We calculated the lattice parameter a and band gap of 6 crystals of space group P3m1 that contain copper. The method was PBE. The calculations ran in ABINIT.

| crystal | a (Å) | band gap (eV) |
|---|---|---|
| AlNiCu | 2.68 | 0.000 |
| TiAlCu | 2.78 | 0.000 |
| AlCuAg | 2.85 | 0.000 |
| LiGaInCuO4 | 3.18 | 0.179 |
| CuAsS2 | 3.73 | 0.457 |
| ScCuS2 | 3.76 | 0.865 |

As a rule, a larger band gap goes with a larger lattice parameter a in this table. Split the table into two groups. The 3 crystals that contain aluminium have a mean lattice parameter a of 2.77 Å. The rest have a mean of 3.56 Å. No crystal in the table has a lattice parameter a above that of ScCuS2, which is 3.76 Å. No crystal has one below that of AlNiCu, which is 2.68 Å.